**Results for crystals of four elements: density, effective electron mass and effective hole mass**

We calculated the density, effective electron mass and effective hole mass of 10 crystals of four elements with PBEsol, using VASP, and collected the results in this table.

| crystal | density (g/cm³) | electron mass (mₑ) | hole mass (mₑ) |
|---|---|---|---|
| MgZnCd2Se4 (I-4) | 5.01 | 0.10 | 0.256 |
| YGaIn4N6 (P3) | 6.46 | 0.11 | 2.144 |
| Ta4Fe4Bi3Sb (P-43m) | 13.19 | 0.37 | 0.919 |
| AlB3P2N2 (R3m) | 3.12 | 0.40 | 0.400 |
| NaScSn2O6 (P4/mmm) | 5.28 | 0.24 | 1.473 |
| Al2GaInS6 (P-3m1) | 3.65 | 0.44 | 0.307 |
| Mg3Be3Cd2S8 (Cmm2) | 3.09 | 0.26 | 0.599 |
| YScGa2O6 (P2_1/c) | 5.26 | 0.38 | 1.136 |
| Hg2PbSeS2 (I-4m2) | 7.03 | 0.28 | 0.352 |
| NaLaMg4Bi4 (P2/m) | 6.05 | 0.17 | 0.159 |

There is no clear connection between the effective electron mass and the density for these crystals. Ta4Fe4Bi3Sb comes out on top for density with 13.19 g/cm³, while Mg3Be3Cd2S8 sits at the bottom with 3.09 g/cm³. Keep in mind that these results say nothing about whether each crystal can be made. Some are known only from calculations.